**Crystals of space group R3m: formation energy and volume per atom**

The table below lists the formation energy and volume per atom of 11 crystals of space group R3m, all calculated with PBE in VASP 6.6.1. The densities here are likely a little low, since PBE usually gives volumes a little larger than measured.

```
crystal      formation energy (eV/atom)  volume per atom (Å³)
MnGaPtOs                          -0.18                  14.3
Zr3N2                             -1.37                  14.6
Si7Ge3                             0.02                  21.3
Al7As5P2                          -0.52                  22.7
Zn3Cd2Se2S3                       -0.67                  23.8
LiInS2                            -0.86                  23.4
ZnPb4Se4S4                        -0.15                  28.3
YCoNi2                            -0.31                  14.4
HfVMoC2                           -0.49                  12.2
CsKICl                            -1.78                  45.1
Sc4In3N7                          -0.94                  12.2
```

Knowing the volume per atom of a crystal in this table does not tell us much about its formation energy.